**Crystals of three elements, entropy at 298 K and density**

I calculated the entropy at 298 K and density of 13 crystals of three elements with r2SCAN in VASP 6.6.1, and the table below lists the results.

| crystal | entropy at 298 K (J/(K·mol of atoms)) | density (g/cm³) |
|---|---|---|
| B2SbAs (R3m) | 17.9 | 5.68 |
| IrSbTe (P2_13) | 34.2 | 10.94 |
| TiGaN2 (P4/mmm) | 18.6 | 6.23 |
| Si3GeC4 (P-43m) | 9.5 | 3.96 |
| AlGaRu2 (Heusler) | 28.7 | 9.27 |
| ScVO4 (Cmcm) | 17.4 | 3.38 |
| Al6As5N (P31m) | 24.0 | 3.79 |
| PtSnS4 (P2/m) | 29.8 | 6.04 |
| AlGaNi2 (Heusler) | 29.3 | 7.54 |
| MgHg3Te4 (P-43m) | 50.1 | 6.72 |
| GaB3N4 (P-43m) | 6.7 | 4.57 |
| Ti3GaN4 (Pm-3m) | 17.6 | 5.81 |
| Ga3BN4 (P-43m) | 12.9 | 5.83 |

Of all rows, MgHg3Te4 shows the highest entropy at 298 K, at 50.1 J/(K·mol of atoms). The lowest entropy at 298 K belongs to GaB3N4, at 6.7 J/(K·mol of atoms). Where the entropy at 298 K is higher, the density is usually higher too. The rule is not strict. One exception is Al6As5N: its entropy at 298 K is higher than that of Ga3BN4 (24.0 J/(K·mol of atoms) against 12.9 J/(K·mol of atoms)), yet its density is lower (3.79 g/cm³ against 5.83 g/cm³). ScVO4 and GaB3N4 also go against the trend. ScVO4 has the higher entropy at 298 K of the two (17.4 J/(K·mol of atoms) against 6.7 J/(K·mol of atoms)), but its density is lower than that of GaB3N4 (3.38 g/cm³ against 4.57 g/cm³). Mean entropy at 298 K: 12.5 J/(K·mol of atoms) over the 3 crystals that contain boron, 25.9 J/(K·mol of atoms) over all others.